Computed surface energy and mean nearest-neighbour distance for a set of films with (001) faces

The table below collects the surface energy and mean nearest-neighbour distance for 8 films with (001) faces. Every value comes from a PET-OMat-S calculation carried out in UPET.

```
crystal        crystal structure    film  surface energy (J/m²)  mean nearest-neighbour distance (Å)
AlAg(001)               I4_1/amd  10.5 Å                    0.9                                2.866
PdBiSb(001)                  P-1  19.0 Å                    0.3                                2.792
Li9Al4(001)                  P-1  10.3 Å                    0.7                                2.705
IrTe2(001)                  Pa-3   9.8 Å                    0.4                                2.625
NiPdSiGe(001)               P2_1   5.6 Å                    0.8                                2.376
HfC(001)               rock salt  13.9 Å                    1.7                                2.283
SnO2(001)               P4_2/mnm   8.0 Å                    1.9                                2.031
NaClO4(001)                 Cmcm   7.1 Å                    0.1                                1.613
```

The mean nearest-neighbour distances do not follow the surface energies in any clear way across this set. The mean nearest-neighbour distance ranges from 1.613 Å for NaClO4(001) up to 2.866 Å for AlAg(001).